### Table of mean nearest-neighbour distance, density of states near the Fermi level and surface energy for films with (0001) faces

For 15 films with (0001) faces, the table reports the mean nearest-neighbour distance, density of states near the Fermi level and surface energy as calculated with PBEsol in GPAW.

| crystal | crystal structure | film | mean nearest-neighbour distance (Å) | DOS within 0.2 eV of the Fermi level (states/eV per atom) | surface energy (J/m²) |
|---|---|---|---|---|---|
| Zr3Hf(0001) | P6_3/mmc | 10.2 Å | 3.0084 | 1.5 | 1.828 |
| Sb(0001) | R-3m | 14.7 Å | 2.9141 | 0.1 | 0.291 |
| Ag(0001) | hcp | 7.1 Å | 2.8488 | 0.3 | 0.980 |
| LuAl3(0001) | P6_3/mmc | 9.2 Å | 2.8270 | 0.6 | 1.378 |
| Li5Sn2(0001) | R-3m | 13.2 Å | 2.8020 | 0.5 | 0.840 |
| Ti(0001) | hcp | 7.0 Å | 2.7674 | 2.1 | 2.206 |
| Mo3Sn(0001) | P6_3/mmc | 9.3 Å | 2.6633 | 0.5 | 1.646 |
| Rh(0001) | hcp | 15.2 Å | 2.6548 | 1.8 | 2.332 |
| Zn(0001) | hcp | 20.9 Å | 2.6353 | 0.2 | 0.494 |
| ReW4(0001) | R-3m | 9.1 Å | 2.5674 | 0.6 | 3.910 |
| TaSi2(0001) | P6_422 | 4.4 Å | 2.5585 | 0.6 | 2.414 |
| Ir3W(0001) | P6_3/mmc | 4.4 Å | 2.5584 | 1.2 | 2.896 |
| Ga(0001) | R-3m | 6.1 Å | 2.5174 | 0.4 | 0.529 |
| Ru(0001) | hcp | 4.3 Å | 2.5084 | 1.3 | 2.923 |
| Al3Cu2(0001) | P-3m1 | 5.0 Å | 2.4959 | 0.4 | 1.306 |

Of all entries, Ti(0001) has the highest density of states near the Fermi level (2.1 states/eV per atom) and Sb(0001) the lowest density of states near the Fermi level (0.1 states/eV per atom). A higher density of states near the Fermi level generally goes along with a higher surface energy in this table, although the trend is not strict. Compared with ReW4(0001), Ti(0001) has a higher density of states near the Fermi level (2.1 states/eV per atom against 0.6 states/eV per atom) and still a surface energy that is lower (2.206 J/m² against 3.910 J/m²). Another exception appears with TaSi2(0001) and Zr3Hf(0001). Although Zr3Hf(0001) has the higher density of states near the Fermi level, 1.5 states/eV per atom compared with 0.6 states/eV per atom for TaSi2(0001), its surface energy of 1.828 J/m² is lower than that of TaSi2(0001), which is 2.414 J/m².